For this table we took 9 crystals that contain manganese and ran PBE calculations in VASP 6.6.1 to get their net spin moment per atom, formation energy and volume per atom. The mean atomic mass column came from the formulas, not from the calculations.

| crystal | structure | mean atomic mass (u) | net moment per atom (μB) | formation energy (eV/atom) | volume per atom (Å³) |
|---|---|---|---|---|---|
| ZrMn9In2 | P4/mbm | 67.9 | 0.19 | 0.09 | 14.3 |
| MnFePd | I4mm | 72.4 | 0.00 | 0.05 | 13.0 |
| MnCoNiGe | F-43m | 61.3 | 1.21 | -0.21 | 12.1 |
| La3Mn3Sn4 | Fdd2 | 105.6 | 0.00 | -0.27 | 26.0 |
| Y3Mn4Ga4 | Immm | 69.6 | 0.00 | -0.31 | 18.9 |
| Ba3Mn4Pt4 | Cmcm | 128.4 | 0.00 | -0.32 | 24.2 |
| Ta3MnAl2B | Fd-3m | 94.7 | 0.12 | -0.45 | 14.5 |
| Sc2Mn9Co3P7 | Pm | 46.6 | 0.21 | -0.75 | 12.1 |
| BaSrMn2O6 | Fm-3m | 43.1 | 0.60 | -2.20 | 11.8 |

On the whole, net spin moment per atom and volume per atom pulled in opposite directions here. Where the net spin moment per atom was larger, the volume per atom was mostly smaller. Take Ta3MnAl2B and MnFePd. Ta3MnAl2B had a larger net spin moment per atom (0.12 μB vs. 0.00 μB) but a larger volume per atom (14.5 Å³ vs. 13.0 Å³), which went against the trend.

Whether each of these crystals can be made was not something these calculations could answer, and some of them exist only on paper.